The table lists surface energy and mean nearest-neighbour distance for 13 films with (110) faces, calculated with PET-OMat-S+D3(BJ) in UPET 0.3.1.

```
crystal,crystal structure,film,surface energy (J/m²),mean nearest-neighbour distance (Å)
SiO2(110),rutile,11.9 Å,1.544,1.7337
CuCl(110),zinc blende,11.2 Å,0.104,2.2456
HgSe(110),zinc blende,6.7 Å,0.329,2.6429
Sc4InN5(110),I4/mmm,6.8 Å,1.529,2.2032
ZnSiAs2(110),I-42d,4.0 Å,0.767,2.3297
CdS(110),zinc blende,14.6 Å,0.560,2.5108
Rb2ICl(110),P4/mmm,8.8 Å,0.222,3.4752
GaSb(110),zinc blende,13.0 Å,0.667,2.6526
GaAs(110),zinc blende,16.3 Å,0.803,2.4537
ZrHfO4(110),I4_1/a,5.4 Å,1.965,2.0610
ZnSe(110),zinc blende,12.0 Å,0.549,2.4215
LuPO4(110),I4_1/amd,7.2 Å,1.228,1.6642
RbBr(110),CsCl type,17.3 Å,0.259,3.5495
```

The largest mean nearest-neighbour distance belongs to RbBr(110) (3.5495 Å), the smallest to LuPO4(110) (1.6642 Å). Crystals with a larger mean nearest-neighbour distance mostly have a lower surface energy. Compare GaSb(110) with CuCl(110). With 2.6526 Å, GaSb(110) has the larger mean nearest-neighbour distance (against 2.2456 Å), yet its surface energy of 0.667 J/m² is higher than the 0.104 J/m² of CuCl(110). Mean nearest-neighbour distance barely separates CuCl(110) from Sc4InN5(110) (2.2456 Å, 2.2032 Å). Surface energy does: 0.104 J/m² against 1.529 J/m².